## Computed formation energy and volume per atom for crystals of four elements

For 19 crystals of four elements we calculated the formation energy and volume per atom with MS0, using VASP. The results are collected in the table below. Do not count the mean atomic mass among the computed results. It is fixed by the formula.

```
crystal      structure  mean atomic mass (u)  formation energy (eV/atom)  volume per atom (Å³)
TlAgHg2Te4       I-42m                152.98                       −0.21                34.173
Ga2In2Sb3As        R3m                101.16                       −0.12                30.378
NaInCd2Se4       I-42m                 84.81                       −0.75                29.820
Al4GeSb2Te       I-42m                 68.96                       −0.27                28.327
In2AgAsSe2       I-4m2                 95.06                       −0.36                28.307
LiInCd2Se4       I-42m                 82.81                       −0.79                27.648
SiSnPb2Sb4         I-4                131.03                        0.19                27.381
CsZn4Bi2As      P4/mmm                110.91                       −0.11                27.349
InCd2CuSe4       I-42m                 89.88                       −0.51                26.681
SiSnPb2P4          I-4                 85.64                        0.12                25.349
Al2AgAsSe2       I-4m2                 65.78                       −0.64                24.136
CsZn4AsP2       P4/mmm                 66.41                       −0.29                22.142
AlB2SbP2          P3m1                 38.72                       −0.10                16.808
GaB2SbP2          P3m1                 45.84                        0.00                16.579
BaTaNO2           P4mm                 72.86                       −2.47                14.441
B3SbAsP           Imm2                 43.35                       −0.01                14.342
CaTaNO2           P4mm                 53.41                       −2.44                13.586
VWSiC             Pmm2                 68.72                        0.07                12.386
Sr2SiGeO6        Fm-3m                 37.19                       −2.63                10.485
```

- In most rows, a larger volume per atom is paired with a higher mean atomic mass. Treat this as a tendency, not a rule.
- NaInCd2Se4 and CsZn4Bi2As go against this tendency. The volume per atom of NaInCd2Se4 (29.820 Å³) is larger than that of CsZn4Bi2As (27.349 Å³), yet its mean atomic mass (84.81 u) is lower than the mean atomic mass of CsZn4Bi2As (110.91 u).
- For the 3 crystals that contain oxygen, the mean volume per atom comes to 12.837 Å³. For all others it comes to 24.488 Å³.
- The largest volume per atom in the table belongs to TlAgHg2Te4, and the smallest volume per atom belongs to Sr2SiGeO6.